Calculated minimum direct gap, volume per atom and effective hole mass of crystals of three elements

For 9 crystals of three elements, the minimum direct gap, volume per atom and effective hole mass were calculated with r2SCAN using VASP, and the results are collected in the following table. Unlike the other columns, the mean atomic mass does not come from the calculations. It is fixed by the formula of each crystal.

| crystal | minimum direct gap (eV) | volume per atom (Å³) | hole mass (mₑ) | mean atomic mass (u) |
|---|---|---|---|---|
| HfSiO4 (P-3m1) | 4.4 | 22.141 | 1.366 | 45 |
| Hf3SiO8 (Immm) | 3.3 | 11.191 | 1.714 | 58 |
| NaGaS2 (I-42d) | 3.3 | 22.710 | 0.685 | 39 |
| Hg2IF (I4mm) | 3.0 | 30.643 | 0.723 | 137 |
| Al3InP4 (Amm2) | 1.8 | 21.682 | 0.329 | 40 |
| Al7Sb2P5 (R3m) | 1.1 | 22.835 | 0.283 | 42 |
| AlTlTe2 (I4/mcm) | 1.0 | 32.036 | 0.538 | 122 |
| Na3Ag3As2 (R-3m) | 0.8 | 23.130 | 0.290 | 68 |
| Al5In3N8 (P3m1) | 0.8 | 12.274 | 0.714 | 37 |

At 32.036 Å³, the volume per atom of AlTlTe2 is largest among these crystals, and at 11.191 Å³, that of Hf3SiO8 is smallest. On the whole, the mean atomic mass follows the volume per atom, with crystals of larger volume per atom mostly showing a higher mean atomic mass. A counterexample is provided by NaGaS2, whose volume per atom of 22.710 Å³ is larger than the 11.191 Å³ of Hf3SiO8, while its mean atomic mass of 39 u is lower than that of Hf3SiO8, which is 58 u.